Table of work function and mean nearest-neighbour distance for films that contain silicon

The table below lists the work function and mean nearest-neighbour distance of 9 films that contain silicon, which we calculate with r2SCAN in VASP 6.6.1.

| crystal | crystal structure | film | work function (eV) | mean nearest-neighbour distance (Å) |
|---|---|---|---|---|
| HfSi(100) | Pnma | 17.1 Å | 2.7 | 2.5566 |
| SrScSi4(100) | I-4m2 | 8.4 Å | 3.3 | 2.5224 |
| HfPdSi(001) | Pnma | 15.1 Å | 3.8 | 2.5565 |
| WMo2Si6(001) | C222 | 19.7 Å | 4.1 | 2.5212 |
| CoNiSiGe(010) | Pmc2_1 | 11.6 Å | 4.3 | 2.2631 |
| ZrTiPt2Si2(100) | Pmn2_1 | 5.8 Å | 4.5 | 2.4903 |
| Co2SiGe(001) | P2_1 | 17.9 Å | 4.6 | 2.2974 |
| HfPtSi(010) | Pnma | 5.9 Å | 4.6 | 2.5120 |
| PdPtSi2(010) | Pmc2_1 | 12.0 Å | 4.8 | 2.3999 |

As a rule, where the work function is larger, the mean nearest-neighbour distance is smaller. One departure is seen for HfPtSi(010), whose work function of 4.6 eV is larger than the 4.3 eV of CoNiSiGe(010), while its mean nearest-neighbour distance of 2.5120 Å is larger than the 2.2631 Å of CoNiSiGe(010).